**Crystals of space group Pa-3: calculated mean nearest-neighbour distance, density and band gap**

Calculations with GPAW at the LDA level supply the mean nearest-neighbour distance, density and band gap of the 6 crystals of space group Pa-3 assembled in the table.

```
crystal  mean nearest-neighbour distance (Å)  density (g/cm³)  band gap (eV)
TiS2                                   2.416              3.7            0.0
SiO2                                   1.813              4.6            4.6
CuS2                                   2.149              4.7            0.0
GeO2                                   1.911              6.8            1.3
SnO2                                   2.063              7.8            1.2
PbO2                                   2.166             10.6            0.0
```

Along the series SiO2 4.6 eV, GeO2 1.3 eV, SnO2 1.2 eV, PbO2 0.0 eV, where only one element changes down a group of the periodic table, the band gap falls at every step. The data suggest that the mean nearest-neighbour distance is generally smaller in crystals whose band gap is larger.